This table reports calculated lattice parameter c, density and volume per atom for 10 crystals of the WC type. The calculations used MACE-MPA-0 in MACE 0.3.16. The mean atomic mass follows from the formula alone and was not calculated.

| crystal | c (Å) | density (g/cm³) | mean atomic mass (u) | volume per atom (Å³) |
|---|---|---|---|---|
| VS | 3.050 | 5.306 | 41.5 | 13.0 |
| ZrTe | 3.865 | 7.752 | 109.4 | 23.4 |
| MnCo | 3.987 | 9.021 | 56.9 | 10.5 |
| FeNi | 4.116 | 8.337 | 57.3 | 11.4 |
| CuIr | 4.305 | 15.893 | 127.9 | 13.4 |
| CuPt | 4.346 | 15.338 | 129.3 | 14.0 |
| PtRu | 4.452 | 16.804 | 148.1 | 14.6 |
| AgPt | 4.851 | 15.275 | 151.5 | 16.5 |
| AuPt | 4.877 | 19.355 | 196.0 | 16.8 |
| ScNb | 5.082 | 5.617 | 68.9 | 20.4 |

The density of AuPt, 19.355 g/cm³, is the highest density in the set. At the other end lies VS, with 5.306 g/cm³. The data show a tendency for the mean atomic mass to be higher in crystals whose density is higher. The tendency does not hold for MnCo relative to ZrTe: with 9.021 g/cm³ against 7.752 g/cm³, MnCo has the higher density, but its mean atomic mass of 56.9 u is lower than that of ZrTe, 109.4 u. The lower density of ZrTe relative to MnCo, despite its heavier atoms, follows entirely from its volume per atom, 23.4 Å³ compared with 10.5 Å³. Replacing one element by its heavier group homologue, as in CuPt 15.338 g/cm³, AgPt 15.275 g/cm³, AuPt 19.355 g/cm³, changes the density in no single direction. For the 4 crystals that contain platinum, the density averages 16.693 g/cm³. The other crystals average 8.654 g/cm³.